Calculations with SCAN+rVV10 in VASP 6.6.1 gave the band gap and volume per atom of 7 crystals of space group R3m that contain sulfur, which are collected in the table below.

| crystal | band gap (eV) | volume per atom (Å³) |
|---|---|---|
| WS2 | 1.20 | 17.97 |
| MgGaInS4 | 1.23 | 21.33 |
| InBiS3 | 1.35 | 24.00 |
| ScInSeS | 0.63 | 24.28 |
| MgCd3Se2S2 | 1.27 | 25.99 |
| MgHg3Se2S2 | 0.00 | 26.32 |
| YInSeS | 1.28 | 27.40 |

The volume per atom ranged from 17.97 Å³ for WS2 to 27.40 Å³ for YInSeS. The band gap and the volume per atom did not appear to be related in any clear way for these crystals. The 4 crystals that contain selenium had a mean volume per atom of 26.00 Å³, compared with 21.10 Å³ for the others.